### Density of states near the Fermi level and work function of films with (100) faces

Below, 13 films with (100) faces are compared by their density of states near the Fermi level and work function. Every entry is a calculated result, obtained with r2SCAN in VASP. The geometries used here come from an earlier relaxation with PBE.

```
crystal       crystal structure                    film  DOS within 0.2 eV of the Fermi level (states/eV per atom)  work function (eV)
ZrPtGe2(100)             Pmn2_1                   8.2 Å                                                      0.475                 4.2
NbWO4(100)                 Cmmm                  10.6 Å                                                      0.479                 4.6
NiGe(100)                     –  8 Å, Ge at the surface                                                      0.547                 4.7
HfNb3N4(100)               Imm2                   4.5 Å                                                      0.616                 4.0
ZrAl3(100)               I4/mmm                   7.9 Å                                                      0.619                 4.2
W2Mo(100)                  C2/m                  19.1 Å                                                      0.719                 4.0
IrO2(100)                rutile                   9.1 Å                                                      0.721                 6.6
InNi2Bi(100)             Pmn2_1                   6.1 Å                                                      0.726                 4.4
TaNbN2(100)                Imm2                   4.4 Å                                                      0.814                 4.1
TiW2(100)                  C2/m                  15.7 Å                                                      1.018                 3.7
La2Sb(100)               I4/mmm                   9.3 Å                                                      1.265                 2.8
TiMo(100)                  Cmmm                  11.1 Å                                                      1.272                 3.6
Zr2Zn(100)               I4/mmm                   6.6 Å                                                      1.387                 3.8
```

Crystals with a higher density of states near the Fermi level tend to have a smaller work function. The tendency does not hold for IrO2(100) and ZrPtGe2(100): IrO2(100) has the higher density of states near the Fermi level, 0.721 states/eV per atom against 0.475 states/eV per atom, but a larger work function, 6.6 eV against 4.2 eV. The work function ranges from 2.8 eV for La2Sb(100) to 6.6 eV for IrO2(100).